**Table of bulk modulus and Poisson's ratio for crystals of space group C2/m**

The bulk modulus and Poisson's ratio given here for 18 crystals of space group C2/m come from MACE-MPA-0 calculations in MACE 0.3.16.

| crystal | bulk modulus (GPa) | Poisson's ratio |
|---|---|---|
| Ca4SeCI2 | 35.31 | 0.24 |
| YAl4N5 | 157.80 | 0.24 |
| Ca4CSI2 | 37.81 | 0.24 |
| Ba2SrSi6 | 55.00 | 0.27 |
| Ta2NbMoC4 | 354.74 | 0.28 |
| ZrSiSn2O8 | 189.72 | 0.28 |
| CoNi4 | 216.02 | 0.29 |
| Sr2HfPbO6 | 142.38 | 0.30 |
| Ti4CrMoN6 | 252.96 | 0.30 |
| Y2Si2O7 | 132.79 | 0.31 |
| Cd4TeSeS2 | 52.74 | 0.31 |
| W6Mo | 359.05 | 0.32 |
| NaScMn4As4 | 67.68 | 0.32 |
| FeCoPt | 200.51 | 0.33 |
| LaMg2TaO6 | 125.92 | 0.34 |
| Ti2W3Si4 | 216.19 | 0.36 |
| Co2NiPtSi8 | 163.87 | 0.37 |
| SrRuO3 | 114.68 | 0.43 |

Crystals that contain carbon (3 in the table) average 0.25 in Poisson's ratio, the remaining ones 0.32. Knowing the Poisson's ratio says little here about the bulk modulus. Not all of these crystals need be makeable. Calculations of this kind do not decide that, and some exist only on paper.